### Values of mean nearest-neighbour distance and formation energy in a set of crystals of space group P4/mmm that contain oxygen

For 10 crystals of space group P4/mmm that contain oxygen, the mean nearest-neighbour distance and formation energy were calculated with PBE using SIESTA, and the results are collected below.

\begin{tabular}{lrr}
\hline
crystal & mean nearest-neighbour distance (Å) & formation energy (eV/atom) \\
\hline
ReWO6 & 1.8915 & -1.93 \\
ReW3O12 & 1.9001 & -2.04 \\
Sr2ScVO6 & 2.0976 & -3.03 \\
ScVPb2O6 & 2.1076 & -2.15 \\
NaVSO2 & 2.1360 & -1.67 \\
Sr2AlBiO6 & 2.1383 & -2.23 \\
KLaNb2O6 & 2.1835 & -2.90 \\
HfNbPb2O6 & 2.2244 & -2.30 \\
Ba3HfPb2O9 & 2.3207 & -2.25 \\
Ca2Cd2SO3 & 2.3497 & -1.85 \\
\hline
\end{tabular}

No clear trend connects mean nearest-neighbour distance with formation energy in this set. The mean nearest-neighbour distance of Sr2ScVO6 (2.0976 Å) is close to that of ScVPb2O6 (2.1076 Å), yet their formation energy values differ clearly (−3.03 eV/atom and −2.15 eV/atom). Of all entries, Ca2Cd2SO3 has the largest mean nearest-neighbour distance, at 2.3497 Å, and ReWO6 the smallest mean nearest-neighbour distance, at 1.8915 Å.